**Crystals of space group P4/mmm that contain boron: volumes per atom**

Values of volumes per atom were computed with PBE in VASP 6.6.1 for 7 crystals of space group P4/mmm that contain boron. They are listed below. The mean atomic mass given in the table is obtained from the formula, not from the calculations.

```
crystal      mean atomic mass (u)  volume per atom (Å³)
Mn5Pd11Ir4B                105.95                 14.60
Y5Mn4Rh11B4                 76.65                 15.04
Tb5Mn15B4                   69.25                 14.55
Ti5Ni15B                    53.84                 11.63
Mn4Al3B2                    35.81                 10.68
SnPbB12                     32.55                 10.67
B2PN                        16.65                  8.18
```

The volume per atom ranges from 8.18 Å³ for B2PN to 15.04 Å³ for Y5Mn4Rh11B4. A larger volume per atom usually goes together with a higher mean atomic mass in this table.

One exception is Y5Mn4Rh11B4. Its volume per atom is larger than that of Mn5Pd11Ir4B (15.04 Å³ against 14.60 Å³), but its mean atomic mass, 76.65 u, is lower than that of Mn5Pd11Ir4B, 105.95 u. Although Mn5Pd11Ir4B and Tb5Mn15B4 are close in volume per atom, at 14.60 Å³ and 14.55 Å³, their mean atomic mass values of 105.95 u and 69.25 u are clearly different. Averaged over the 4 crystals that contain manganese, the volume per atom is 13.72 Å³, compared with 10.16 Å³ for the remaining crystals.